### Point defects in crystals that contain sulfur: maximum gap near the Fermi level and change in volume per atom

For 12 point defects in crystals that contain sulfur, maximum gap near the Fermi level and change in volume per atom were calculated with HISS using the unnamed plane-wave code. The results are listed below.

| crystal | crystal structure | defect | max. gap near the Fermi level (eV) | change in volume (%) |
|---|---|---|---|---|
| CdAg2SnSe2S2 | Fmm2 | O-doped, cell of 32 atoms | 1.3 | -2.5 |
| BaLaAlS4 | P2_1/m | Zr-doped, cell of 28 atoms | 1.7 | -1.4 |
| CuInS2 | I-42d | 10% Ga | 2.0 | -1.3 |
| In4CdP4S | R3m | Al-doped, cell of 40 atoms | 1.9 | -1.1 |
| In2S3 | R-3c | Fe-doped, cell of 40 atoms | 2.3 | -1.1 |
| Cd5HgSe5S | R3 | Mg-doped, cell of 24 atoms | 1.8 | -0.7 |
| Cu2ZnSnS4 | I-42m | Fe-doped, cell of 32 atoms | 1.9 | 0.3 |
| CdHg2Se2S | Cmc2_1 | As-doped, cell of 36 atoms | 0.6 | 0.8 |
| CdS | rock salt | Gd-doped, cell of 32 atoms | 1.6 | 1.7 |
| HgS | zinc blende | Pb-doped, cell of 32 atoms | 1.1 | 2.0 |
| BeAg2SiS4 | I-4 | Sn-doped, cell of 40 atoms | 3.6 | 2.1 |
| CuCSN | R3m | 6.25% Cd | 1.8 | 3.5 |

CuCSN with 6.25% Cd has the largest change in volume per atom, 3.5 %, and O-doped CdAg2SnSe2S2 the smallest, -2.5 %. Across these crystals, maximum gap near the Fermi level and change in volume per atom vary without a clear connection. Averaged over the 3 crystals that contain indium, change in volume per atom is -1.2 %. Over the other crystals it is 0.6 %.